Calculations with PET-OMat-S in UPET gave mean nearest-neighbour distance and elastic constant C44 for 17 crystals of space group P3m1. The table collects the results. No calculation enters the mean atomic mass. It is fixed by the composition.

```
crystal      mean atomic mass (u)  mean nearest-neighbour distance (Å)  C44 (GPa)
In2Ni2Bi                    111.2                               2.6819          5
Mg5HgTe4Se2                  82.5                               2.7156         11
TiSnPbC                      96.4                               2.2808         22
Ti8Al2C3N3                   32.2                               2.2024        128
CdSnSbN                      91.7                               2.3394          7
TaNbN                        96.0                               2.1832         73
NiAuSnSb                    124.0                               2.6635         34
Co2NiRh                      69.9                               2.4857         80
MgCd2AsP                     71.0                               2.7260         18
ZrTiVN3                      38.7                               2.1454        166
NaAsTeSe                     76.1                               2.6838          2
Co2Ni2CuPd                   67.5                               2.4802         67
Zn2HgTe2S                   103.1                               2.5655         16
Mg6TeS5                      36.1                               2.4898         16
VSi4C5                       22.3                               1.9002         84
Ni3PdSiGe                    63.9                               2.4012         50
In3SbPN                      85.2                               2.4293         18
```

The elastic constant C44 is highest for ZrTiVN3 (166 GPa). It is lowest for NaAsTeSe (2 GPa). The mean nearest-neighbour distance and the elastic constant C44 tend to move in opposite directions in this table. The tendency fails for NiAuSnSb and CdSnSbN. The mean nearest-neighbour distance is 2.6635 Å for NiAuSnSb and 2.3394 Å for CdSnSbN. The elastic constant C44 is 34 GPa for NiAuSnSb and 7 GPa for CdSnSbN, so that of NiAuSnSb is higher. Whether these crystals can all be made is not shown by such calculations. Some are purely hypothetical.